This section collects the defect formation energy and maximum gap near the Fermi level of 11 lithium interstitials. Every value was obtained from PBEsol calculations carried out in VASP.

| crystal | crystal structure | defect | defect formation energy (eV) | max. gap near the Fermi level (eV) |
|---|---|---|---|---|
| Al5As3P2 | R3m | Li interstitial, cell of 41 atoms | 0.14 | 1.11 |
| La2ReO5 | P4/n | Li interstitial, cell of 33 atoms | -0.31 | 0.86 |
| SiSn | zinc blende | Li interstitial, cell of 33 atoms | 0.01 | 0.44 |
| SnSiO4 | Cmmm | Li interstitial, cell of 25 atoms | 0.67 | 2.15 |
| AlGa4As5 | I-4 | Li interstitial, cell of 31 atoms | 0.23 | 0.65 |
| K4NaCl5 | C2/m | Li interstitial, cell of 31 atoms | 1.50 | 4.93 |
| MgZnO2 | R-3m | Li interstitial, +2.4% biaxial strain in the (0001) plane, cell of 29 atoms | 2.29 | 2.31 |
| Zn2SiO4 | I-42d | Li interstitial, cell of 29 atoms | 0.74 | 2.64 |
| NaF | rock salt | Li interstitial, cell of 33 atoms | 2.03 | 6.09 |
| Si5Ge | C2/m | Li interstitial, cell of 25 atoms | 0.09 | 0.47 |
| AlSb | zinc blende | Li interstitial, cell of 33 atoms | 0.27 | 1.09 |

The two ends of the range in defect formation energy are marked by the Li interstitial in MgZnO2, with 2.29 eV, and by the Li interstitial in La2ReO5, with -0.31 eV. The maximum gap near the Fermi level and the defect formation energy broadly rise together. Where the maximum gap near the Fermi level is larger, the defect formation energy is usually higher too. The trend does not hold for every pair. For the Li interstitial in La2ReO5 the maximum gap near the Fermi level is 0.86 eV, larger than the 0.47 eV of the Li interstitial in Si5Ge, but the defect formation energy of the Li interstitial in La2ReO5 is -0.31 eV, which is lower than the 0.09 eV found for the Li interstitial in Si5Ge.

The energies listed are for neutral defects, where atoms are exchanged with the pure elements.